# Crystals of space group R32 and their calculated volume per atom, basal-plane phonon-limited resistivity at 300 K and elastic constant C11

For 8 crystals of space group R32, the volume per atom, basal-plane phonon-limited resistivity at 300 K and elastic constant C11 given below were obtained from PBEsol calculations performed in the unnamed code.

```
crystal,volume per atom (Å³),basal-plane phonon-limited resistivity at 300 K (μΩ cm),C11 (GPa)
VMo2N3,9.4,13.8,677.38
VW2N3,9.5,15.5,706.65
PtRu5,13.6,14.2,609.14
Al2Ru3Mo3,14.3,57.4,357.31
Al5Mo,15.2,20.1,223.15
Ti3W5,15.9,137.6,291.25
Nb3W5,16.6,49.0,357.47
InAg5,17.3,5.0,156.23
```

The volume per atom ranges from 9.4 Å³ for VMo2N3 to 17.3 Å³ for InAg5. Across the table, elastic constant C11 and volume per atom tend to run in opposite directions: crystals with a higher elastic constant C11 mostly have a smaller volume per atom. Nb3W5 and Al5Mo depart from this tendency. Nb3W5 has the higher elastic constant C11 (357.47 GPa against 223.15 GPa), yet its volume per atom (16.6 Å³) is larger than that of Al5Mo (15.2 Å³).